Calculated work function and density of states near the Fermi level of films that contain molybdenum

For 14 films that contain molybdenum, the table gives work function and density of states near the Fermi level as calculated with revPBE in SIESTA 5.4.2. The crystal structures were relaxed beforehand with another method, PBEsol.

| crystal | crystal structure | film | work function (eV) | DOS within 0.2 eV of the Fermi level (states/eV per atom) |
|---|---|---|---|---|
| TaWMo(100) | Fmm2 | 6.4 Å | 3.333 | 1.31 |
| TaWMo2Si8(010) | Cmm2 | 3.9 Å | 4.330 | 1.07 |
| IrMo(10-10) | R-3m | 6.3 Å | 4.034 | 1.05 |
| NbAlMo(11-20) | P3m1 | 9.0 Å | 4.013 | 0.87 |
| Mn2CrMoAs4(010) | – | 12 Å, Mo at the surface | 2.928 | 0.75 |
| HfMoN2(11-20) | P-6m2 | 4.4 Å | 3.393 | 0.67 |
| W6Mo(110) | C2/m | 13.0 Å | 4.109 | 0.66 |
| Nb2WMo2(100) | C2/m | 13.0 Å | 3.050 | 0.66 |
| K2MoCl6(111) | Fm-3m | 22.5 Å | 5.020 | 0.60 |
| TiMoN2(10-10) | P-3m1 | 4.9 Å | 3.889 | 0.56 |
| ZrMoC2(001) | – | 9 Å, Mo at the surface | 3.765 | 0.55 |
| LiMoO2(11-20) | R-3m | 4.1 Å | 2.659 | 0.49 |
| WMoSi4(100) | C2/m | 11.7 Å | 4.344 | 0.38 |
| MoSi3C4(11-20) | P3m1 | 7.7 Å | 4.471 | 0.30 |

The work function does not follow the density of states near the Fermi level in any clear way across these crystals.